### Calculated values of formation energy, volume per atom and density: crystals of three elements

The following values of formation energy, volume per atom and density for 11 crystals of three elements are calculated, not measured. The calculations used SevenNet-l3i5 as implemented in SevenNet. Unlike the other columns, the mean atomic mass is fixed by the formula and was not calculated.

| crystal | structure | formation energy (eV/atom) | volume per atom (Å³) | mean atomic mass (u) | density (g/cm³) |
|---|---|---|---|---|---|
| PbSO3 | P2_1/m | -1.301 | 15.56 | 57.45 | 6.129 |
| LuGaO3 | Pnma | -2.745 | 10.93 | 58.54 | 8.894 |
| CaSO4 | Cmcm | -2.204 | 13.22 | 22.69 | 2.850 |
| Si3SnC2 | P321 | 0.331 | 14.92 | 37.83 | 4.212 |
| YTi3O6 | R3 | -2.996 | 11.55 | 32.85 | 4.723 |
| TiTaSi4 | F222 | -0.526 | 14.51 | 56.86 | 6.508 |
| ZrPbO4 | I4_1/amd | -1.910 | 14.11 | 60.40 | 7.107 |
| CaZnF4 | Cmmm | -3.127 | 14.21 | 30.24 | 3.535 |
| Ca2In2O5 | C2/c | -2.043 | 14.19 | 43.31 | 5.067 |
| Ga2In3P5 | C2 | -0.302 | 24.08 | 63.88 | 4.405 |
| AlGaBi2 | P3m1 | 0.055 | 33.45 | 128.67 | 6.387 |

The volume per atom ranges from 10.93 Å³ for LuGaO3 to 33.45 Å³ for AlGaBi2. There is a broad tendency for the volume per atom and the formation energy to rise together, with some exceptions. The tendency does not hold for CaZnF4 and CaSO4. Although CaZnF4 has a larger volume per atom (14.21 Å³, against 13.22 Å³ for CaSO4), its formation energy of -3.127 eV/atom is lower than the -2.204 eV/atom of CaSO4. Among the 3 crystals that contain gallium, the volume per atom averages 22.82 Å³. Among the remaining crystals it averages 14.03 Å³.